Calculated distance to the site's neighbours, change in volume per atom and density of states near the Fermi level of point defects in crystals that contain tantalum

Using PBEsol calculations run in the unnamed plane-wave code, the distance to the site's neighbours, change in volume per atom and density of states near the Fermi level were determined for 9 point defects in crystals that contain tantalum. The results are shown below.

| crystal | crystal structure | defect | mean distance to neighbours (Å) | change in volume (%) | DOS within 0.4 eV of the Fermi level (states/eV per atom) |
|---|---|---|---|---|---|
| Ta2Si | I4/mcm | Hf-doped, cell of 24 atoms | 3.02 | 0.76 | 0.58 |
| TiTaNb2C4 | P4mm | W-doped, cell of 32 atoms | 2.18 | -0.58 | 0.33 |
| Ta3Nb3C2N4 | Cm | 16.7% Si | 2.35 | 2.95 | 0.36 |
| TaN | WC type | Ti-doped, cell of 36 atoms | 2.21 | -0.53 | 0.23 |
| Ti2TaCo3 | Cm | 16.7% Nb | 2.71 | 0.00 | 1.00 |
| Hf5TaCN5 | P3m1 | P-doped, cell of 48 atoms | 2.40 | 1.74 | 0.29 |
| Ta5NbC3 | Cm | 5% V | 2.08 | -0.79 | 0.34 |
| TaAlCo2 | Heusler | Si-doped, cell of 32 atoms | 2.51 | -0.46 | 0.59 |
| Ta | bcc | 6.25% Y | 2.95 | 2.65 | 1.33 |

In these crystals, a larger distance to the site's neighbours generally goes along with a higher density of states near the Fermi level. The trend does not hold for every pair. For Hf-doped Ta2Si the distance to the site's neighbours is 3.02 Å, larger than the 2.71 Å of Ti2TaCo3 with 16.7% Nb, but the density of states near the Fermi level of Hf-doped Ta2Si is 0.58 states/eV per atom, which is lower than the 1.00 states/eV per atom found for Ti2TaCo3 with 16.7% Nb. The density of states near the Fermi level ranges from 0.23 states/eV per atom for Ti-doped TaN to 1.33 states/eV per atom for Ta with 6.25% Y. Taking the 4 crystals that contain carbon as one group, their mean density of states near the Fermi level comes to 0.33 states/eV per atom, against 0.75 states/eV per atom for all other crystals in the table.